Using SIESTA, we computed the density of states near the Fermi level and substitution energy of 10 point defects in crystals that contain nitrogen at the PBE level. The results are listed in the table.

```
crystal	crystal structure	defect	DOS within 0.4 eV of the Fermi level (states/eV per atom)	substitution energy (eV)
TaNb3N4	P-6m2	V-doped, cell of 32 atoms	0.120	0.3
Ta3WN4	P-6m2	Bi-doped, cell of 32 atoms	0.133	4.4
GaInAsN	P3m1	Si-doped, cell of 36 atoms	0.254	-1.1
Hf5TiN6	P-3m1	Ta-doped, cell of 48 atoms	0.323	1.6
TiN	rock salt	In-doped, cell of 32 atoms	0.381	6.1
HfTi2N3	P2/m	S-doped, cell of 24 atoms	0.415	3.0
ZrTiN2	R-3m	P-doped, cell of 28 atoms	0.420	3.4
MoN	P6_3/mmc	Bi-doped, cell of 32 atoms	0.440	5.6
Ta2AlMoN2	P4mm	F-doped, cell of 24 atoms	0.479	0.7
SrN2	I4/mmm	C-doped, cell of 24 atoms	0.524	0.4
```

Among the crystals considered, In-doped TiN has the highest substitution energy (6.1 eV), whereas Si-doped GaInAsN has the lowest substitution energy (−1.1 eV). Across the crystals listed, the substitution energy gives no reliable indication of the density of states near the Fermi level.